## Results for crystals that contain vanadium: volume per atom, formation energy and density of states near the Fermi level

Listed below are the volume per atom, formation energy and density of states near the Fermi level of 12 crystals that contain vanadium. All values were calculated at the LDA level, with VASP used throughout.

```
crystal	structure	volume per atom (Å³)	formation energy (eV/atom)	DOS within 0.2 eV of the Fermi level (states/eV per atom)
V3Au	Pm-3n	13.56	-0.09	1.722
V6SnPb	Pm-3	14.64	0.05	1.599
VN	zinc blende	10.33	-1.18	0.936
VMo	CsCl type	13.71	-0.14	0.620
VSbC2	P6_3mc	13.46	0.86	0.553
VReTe2S2	P-6m2	18.55	-0.46	0.532
V2CO	R-3m	8.79	-1.41	0.518
TiVCN	P4/mmm	8.91	-1.23	0.517
VRe	CsCl type	13.37	-0.35	0.480
VNi3Si3Ge	Pm	12.23	-0.41	0.473
VMo3N4	P-3m1	9.36	-1.02	0.412
Ti2VCN2	I4/mmm	8.95	-1.61	0.393
```

Among the crystals listed, the formation energy is highest for VSbC2, at 0.86 eV/atom, and lowest for Ti2VCN2, at −1.61 eV/atom. Crystals with a larger volume per atom tend to have a higher formation energy as well. A departure from this tendency is seen for VReTe2S2 and VSbC2. Although the volume per atom of VReTe2S2 (18.55 Å³) is larger than that of VSbC2 (13.46 Å³), its formation energy is lower, at −0.46 eV/atom against 0.86 eV/atom.